Table of Poisson's ratio, maximum zone-centre phonon frequency without LO shift and shear modulus for crystals that contain phosphorus

The table below lists Poisson's ratio, maximum zone-centre phonon frequency without LO shift and shear modulus for 6 crystals that contain phosphorus, calculated with BLYP in SIESTA 5.4.2.

```json
[
  {"crystal": "Li4CdP2 (R-3m)", "Poisson's ratio": 0.251, "max. phonon at Γ, no LO shift (cm⁻¹)": 405.3, "shear modulus (GPa)": 18},
  {"crystal": "Sc2PI3 (P4/mmm)", "Poisson's ratio": 0.256, "max. phonon at Γ, no LO shift (cm⁻¹)": 233.7, "shear modulus (GPa)": 25},
  {"crystal": "Al4AsP3 (R3m)", "Poisson's ratio": 0.226, "max. phonon at Γ, no LO shift (cm⁻¹)": 437.5, "shear modulus (GPa)": 47},
  {"crystal": "CaZrP2 (R-3m)", "Poisson's ratio": 0.221, "max. phonon at Γ, no LO shift (cm⁻¹)": 316.2, "shear modulus (GPa)": 51},
  {"crystal": "AlB2PN2 (P3m1)", "Poisson's ratio": 0.261, "max. phonon at Γ, no LO shift (cm⁻¹)": 1008.5, "shear modulus (GPa)": 102},
  {"crystal": "B3PN2 (Imm2)", "Poisson's ratio": 0.126, "max. phonon at Γ, no LO shift (cm⁻¹)": 982.0, "shear modulus (GPa)": 234}
]
```

Values of maximum zone-centre phonon frequency without LO shift range from 233.7 cm⁻¹ for Sc2PI3 to 1008.5 cm⁻¹ for AlB2PN2. Shear modulus generally follows maximum zone-centre phonon frequency without LO shift: crystals whose maximum zone-centre phonon frequency without LO shift is higher mostly have a higher shear modulus. Li4CdP2 and Sc2PI3 do not fit this pattern. Maximum zone-centre phonon frequency without LO shift is higher for Li4CdP2 (405.3 cm⁻¹ against 233.7 cm⁻¹), while its shear modulus is lower (18 GPa against 25 GPa).